## Crystals that contain nickel: maximum atomic spin moment, density, degree of spin polarisation near the Fermi level and mean nearest-neighbour distance

I ran RPBE calculations in VASP for 6 crystals that contain nickel, and the table collects their maximum atomic spin moment, density, degree of spin polarisation near the Fermi level and mean nearest-neighbour distance.

```
crystal,structure,max. spin moment of an atom (μB),density (g/cm³),degree of spin polarisation (%),mean nearest-neighbour distance (Å)
Co2Ni2Pt3Ru,P4mm,1.946,14.29,39,2.63
FeNi4Ru3,R-3m,2.707,9.85,20,2.60
FeNi2Pt,P3m1,2.834,11.76,69,2.56
FeNi2Rh,P3m1,2.789,9.15,51,2.55
Fe2Co3Ni3,P-4m2,2.811,8.46,60,2.51
ScNi5,P6/mmm,0.413,7.05,40,2.47
```

- Crystals with a larger maximum atomic spin moment mostly have a higher degree of spin polarisation near the Fermi level as well, though not in every case.
- FeNi4Ru3 does not fit the trend. Compared with ScNi5, its maximum atomic spin moment is larger (2.707 μB against 0.413 μB), while its degree of spin polarisation near the Fermi level is lower (20 % against 40 %).
- Of all entries, FeNi2Pt has the highest degree of spin polarisation near the Fermi level, at 69 %, and FeNi4Ru3 has the lowest, at 20 %.